Calculated density, minimum direct gap and formation energy of crystals of three elements

We report the calculated density, minimum direct gap and formation energy of 9 crystals of three elements. All values come from PBEsol+D3 runs in SIESTA 5.4.2.

\begin{tabular}{lrrr}
\hline
crystal & density (g/cm³) & minimum direct gap (eV) & formation energy (eV/atom) \\
\hline
In3Se2S (Cm) & 5.39 & 0.4 & -0.5619 \\
MgZnBr4 (P2/m) & 4.59 & 3.6 & -1.5131 \\
RbHS (P2\_1/m) & 2.63 & 3.1 & -0.9730 \\
Ge2CO6 (C222) & 3.59 & 3.0 & -1.2122 \\
Ga2SeS (P6\_3mc) & 4.62 & 1.2 & -0.6724 \\
LiMgAs (half-Heusler) & 3.06 & 1.8 & -0.8005 \\
Zn2SeS (P3m1) & 4.83 & 1.7 & -0.6645 \\
SrMgSe2 (R-3m) & 4.58 & 2.4 & -1.7492 \\
Al5InN6 (P31m) & 4.14 & 3.2 & -1.4299 \\
\hline
\end{tabular}

A higher formation energy mostly goes with a smaller minimum direct gap. Compared with SrMgSe2, RbHS has a higher formation energy, -0.9730 eV/atom against -1.7492 eV/atom, and nevertheless a larger minimum direct gap, 3.1 eV against 2.4 eV. Crystals that contain selenium, 4 in number, average 1.4 eV in minimum direct gap, while the rest average 2.9 eV.